PBEsol calculations in Quantum ESPRESSO gave the gap between filled and empty levels and defect formation energy listed here for 17 point defects in crystals that contain tellurium.

```
crystal,crystal structure,defect,gap between filled and empty levels (eV),defect formation energy (eV)
Mg4TeSe3,Cm,"Mg vacancy (site 2 of 4), cell of 31 atoms",0.690,3.84
Zn4Cd2Te3Se3,P3m1,"Te vacancy (site 1 of 3), cell of 35 atoms",0.475,3.09
Cd6Te3Se2S,P3m1,"Cd vacancy (site 2 of 6), cell of 35 atoms",0.000,2.69
HgCdTe2,P3m1,"Cd vacancy, cell of 35 atoms",0.000,2.07
Pb2TeSe,C2/m,"Pb vacancy (next to 2 Se and 4 Te), cell of 23 atoms",0.000,1.90
Hg6Te3Se2S,P3m1,"Se vacancy (site 1 of 2), cell of 35 atoms",0.000,1.64
CdTe,zinc blende,"Te-on-Cd antisite, cell of 32 atoms",0.539,1.49
BiSbTe2Se,–,"Te vacancy (next to 1 Bi and 2 Sb), sheet, cell of 19 atoms",0.410,1.44
InTe,–,"In vacancy, sheet, cell of 35 atoms",0.000,1.43
Pb7Te5S2,R-3m,"S interstitial, cell of 43 atoms",0.438,0.99
Zn4TeSe2S,Pm,"Te-on-Se antisite (site 1 of 2), cell of 32 atoms",0.841,0.65
MgCdTe2,P3m1,"Mg interstitial, cell of 37 atoms",0.418,0.57
Rb2MnTe2,Ibam,"H interstitial, cell of 31 atoms",0.828,0.55
Cd3Te2Se,P3m1,"Te-on-Se antisite (site 2 of 2), cell of 36 atoms",0.347,0.32
SnPbTeS,R3m,"Sn-on-Pb antisite, cell of 28 atoms",0.256,0.17
MgZnHg3Te5,Imm2,"Zn-on-Hg antisite (site 3 of 3), cell of 30 atoms",0.153,-0.52
Sc2Te2Se,–,"Se-on-Te antisite (6-fold site), sheet, cell of 35 atoms",0.574,-0.70
```

The defect formation energy ranges from −0.70 eV for the Se-on-Te antisite in Sc2Te2Se to 3.84 eV for the Mg vacancy in Mg4TeSe3. Sorting by defect formation energy gives no clear order in gap between filled and empty levels. Similar in defect formation energy, at 1.44 eV and 1.43 eV, the Te vacancy in BiSbTe2Se and the In vacancy in InTe differ clearly in gap between filled and empty levels, at 0.410 eV and 0.000 eV. Defect energies are for neutral defects, with atoms exchanged with the pure elements.